**Computed maximum zone-centre phonon frequency without LO shift and volume per atom of selected crystals that contain tin**

The table below gives the maximum zone-centre phonon frequency without LO shift and volume per atom of 16 crystals that contain tin, all calculated with SevenNet-l3i5+D3(BJ) in SevenNet 0.13.0.

```
crystal             max. phonon at Γ, no LO shift (cm⁻¹)  volume per atom (Å³)
SnSiO4 (P2)                                       1027.9                  13.9
Si2GeSnO8 (Cmm2)                                   860.5                   9.3
Mg2GeSnO6 (Cc)                                     822.5                  12.9
Ca2TiSnO6 (P4/mmm)                                 813.8                  12.4
Mg2TiSnO6 (Pmm2)                                   813.5                  13.2
SrTiSnPbO6 (P4mm)                                  747.3                  13.0
SnO2 (rutile)                                      743.7                  12.4
TiZn2SnO6 (R3)                                     703.0                  10.9
MgSc2SnO6 (Imm2)                                   667.4                  12.0
SrY2SnO6 (R32)                                     657.2                  15.4
ZnSnO2 (P2_1/m)                                    515.1                  14.7
ZnSnO2 (P4/nmm)                                    502.6                  15.0
SnPbO2 (P4mm)                                      426.3                  18.5
HfSnSe2S2 (P3m1)                                   314.4                  23.6
SnSeS (P3m1)                                       305.6                  24.5
HfSn2Se5S (Cm)                                     287.2                  25.0
```

Of the crystals listed, SnSiO4 has the highest maximum zone-centre phonon frequency without LO shift, at 1027.9 cm⁻¹, and HfSn2Se5S the lowest, at 287.2 cm⁻¹. As a rule, though not without exceptions, the crystals whose maximum zone-centre phonon frequency without LO shift is higher have the smaller volume per atom. Compared with TiZn2SnO6, SnSiO4 has the higher maximum zone-centre phonon frequency without LO shift (1027.9 cm⁻¹ against 703.0 cm⁻¹) and yet the larger volume per atom (13.9 Å³ against 10.9 Å³). The 3 crystals that contain selenium have a mean maximum zone-centre phonon frequency without LO shift of 302.4 cm⁻¹, against 715.4 cm⁻¹ for the others.